### Table of lattice parameter a and band gap for crystals of space group R3 that contain germanium

The following table collects the calculated lattice parameter a and band gap of 11 crystals of space group R3 that contain germanium. The calculations were carried out in the unnamed plane-wave code at the r2SCAN+rVV10 level.

```
crystal,a (Å),band gap (eV)
Zn4SiGeSn2O12,5.092,2.53
Co3PdSi3Ge,6.362,0.00
MgZnGe2O6,4.943,3.83
Mg4SiGeSn2O12,5.063,3.70
Cr2SiGeSe6,6.285,1.23
Cd2SiGeO6,4.990,2.77
Cr2SiGeTe6,6.841,0.80
Co3Si4Ge,6.076,0.00
TiZn2GeO6,5.038,3.03
Zn2GeSnO6,5.137,2.60
Cu4SiGeSn2O12,5.051,0.00
```

The mean band gap is 2.64 eV over the 7 crystals that contain oxygen and 0.51 eV over the remaining ones. Crystals with a larger band gap tend to have a smaller lattice parameter a. An exception is Cr2SiGeSe6 compared with Cu4SiGeSn2O12. Although Cr2SiGeSe6 has the larger band gap, 1.23 eV against 0.00 eV, its lattice parameter a of 6.285 Å is larger than the 5.051 Å of Cu4SiGeSn2O12. A further exception is Mg4SiGeSn2O12, whose band gap of 3.70 eV is larger than the 2.77 eV of Cd2SiGeO6, while its lattice parameter a of 5.063 Å is larger than that of Cd2SiGeO6 (4.990 Å).

Whether each of these crystals can be synthesized is not decided by such calculations, and some are known only as computed structures.